Let us work through a set of 10 crystals of three elements. Their band gaps were calculated with Quantum ESPRESSO at the LDA level and are listed below. Before these calculations, the crystal structures had been relaxed with r2SCAN+D3(BJ). Note the difference in kind here: the mean atomic mass comes from the formula alone, not from the calculations.

| crystal | structure | mean atomic mass (u) | band gap (eV) |
|---|---|---|---|
| Hf2NbTe6 | P-31m | 135.1 | 0.00 |
| HfNb2Te6 | P-31m | 125.5 | 0.00 |
| La2GeI2 | R-3m | 120.8 | 0.32 |
| Mo2Se3S | P3m1 | 76.8 | 0.73 |
| ZrSeS | P2/m | 67.4 | 0.33 |
| Mo4Se3S5 | Cm | 65.1 | 0.76 |
| TiSeS | P-3m1 | 53.0 | 0.00 |
| NbNCl | Pmn2_1 | 47.5 | 0.00 |
| SiGe2C | P-6m2 | 46.3 | 0.00 |
| MgAu2F12 | P-4m2 | 43.1 | 1.31 |

Comparing mean atomic mass with band gap, we find no clear relation between the two in this table.